# Results for crystals of two elements: maximum atomic spin moment, mean nearest-neighbour distance and density

Here you find 6 crystals of two elements, each with its maximum atomic spin moment, mean nearest-neighbour distance and density. These numbers come from LDA calculations run in SIESTA 5.4.2.

| crystal | structure | max. spin moment of an atom (μB) | mean nearest-neighbour distance (Å) | density (g/cm³) |
|---|---|---|---|---|
| CoAg4 | I4/m | 1.648 | 2.735 | 10.834 |
| FeAg | CsCl type | 2.715 | 2.623 | 9.781 |
| Co3Pd | Pmm2 | 1.667 | 2.448 | 10.467 |
| Co2Ir | CdI2 type | 1.351 | 2.445 | 14.857 |
| Fe2Ni | Cmme | 2.265 | 2.371 | 9.052 |
| CoF2 | rutile | 2.643 | 1.955 | 4.989 |

On the whole, a higher density tends to come with a smaller maximum atomic spin moment. FeAg and Fe2Ni go against this tendency. With a density of 9.781 g/cm³, FeAg is above Fe2Ni (9.052 g/cm³), while the maximum atomic spin moment of FeAg, 2.715 μB, is larger than that of Fe2Ni, 2.265 μB. Of all crystals here, CoF2 comes out with the lowest density, 4.989 g/cm³. At the other end is Co2Ir, with 14.857 g/cm³. Keep in mind that volumes from LDA tend to be slightly smaller than measured ones, which makes the densities slightly too high.